### Minimum direct gaps for a set of crystals that contain lanthanum

For this part of the work we calculated the minimum direct gaps of 14 crystals that contain lanthanum, using PBEsol as implemented in FLEUR, and the results are collected in the table below. The structures used here were relaxed beforehand with PBE. We list the mean atomic mass only for reference, since it follows from the chemical formula and not from the calculations.

```
crystal,mean atomic mass (u),minimum direct gap (eV)
NaLaTi2O6 (P4/mmm),35.4,2.1
LaBe2N2Cl (P-6m2),36.7,1.4
LaScF6 (P2/m),37.2,4.9
KLaZrTiO6 (P2/m),41.3,2.4
LaAlO3 (cubic perovskite),42.8,3.5
KLaSn2O6 (P4/mmm),51.1,1.6
LaGaO3 (Imma),51.3,3.3
LaGaO3 (cubic perovskite),51.3,3.5
Cs2LiLaCl6 (P4/mmm),62.4,3.4
La2O3 (P6/mmm),65.2,2.0
La3LuO6 (R-3),68.8,3.6
NaCaLaBr6 (P312),75.7,3.6
La2Se2S (P-6m2),93.6,1.5
Cs2LiLaI6 (Fm-3m),117.3,3.0
```

The minimum direct gap ranges from 1.4 eV for LaBe2N2Cl up to 4.9 eV for LaScF6. As far as this table shows, the mean atomic mass and the minimum direct gap vary independently of each other.